Crystals of space group P2_1/m that contain silicon: lattice parameter b, density, formation energy and mean nearest-neighbour distance

This table gathers 9 crystals of space group P2_1/m that contain silicon and gives the lattice parameter b, density, formation energy and mean nearest-neighbour distance of each, as PBE predicts them in CP2K 2026.2.

| crystal | b (Å) | density (g/cm³) | formation energy (eV/atom) | mean nearest-neighbour distance (Å) |
|---|---|---|---|---|
| Hf2NiPtSi2 | 3.85 | 11.9 | -1.0143 | 2.5027 |
| HfPt2Si | 4.27 | 14.4 | -0.8703 | 2.4738 |
| Ti2Ni2SiGe | 3.70 | 6.4 | -0.7515 | 2.4223 |
| Si2GeN4 | 2.99 | 3.9 | -0.7228 | 1.7587 |
| CoPt3Si4 | 3.55 | 10.9 | -0.6337 | 2.3781 |
| VCo2PtSi2 | 3.67 | 9.4 | -0.5113 | 2.3441 |
| VCo2PdSi2 | 3.59 | 7.4 | -0.4856 | 2.3394 |
| VCo2NiSi2 | 3.56 | 6.8 | -0.4634 | 2.3111 |
| PdPt2Si | 3.52 | 13.2 | -0.3692 | 2.4881 |

- Where the density is higher, the mean nearest-neighbour distance tends to be larger too.
- With a density of 14.4 g/cm³, HfPt2Si outranks Hf2NiPtSi2 at 11.9 g/cm³. Its mean nearest-neighbour distance, however, comes out smaller: 2.4738 Å for HfPt2Si against 2.5027 Å for Hf2NiPtSi2.
- VCo2PtSi2 and Ti2Ni2SiGe break the pattern too. VCo2PtSi2 has the higher density, 9.4 g/cm³ against 6.4 g/cm³, yet its mean nearest-neighbour distance of 2.3441 Å is smaller than the 2.4223 Å of Ti2Ni2SiGe.
- In the series VCo2NiSi2 2.3111 Å, VCo2PdSi2 2.3394 Å, VCo2PtSi2 2.3441 Å, only one element changes, moving down a group of the periodic table, and the mean nearest-neighbour distance rises at every step.

PBE usually gives volumes slightly larger than measured ones, and so densities that are slightly too low.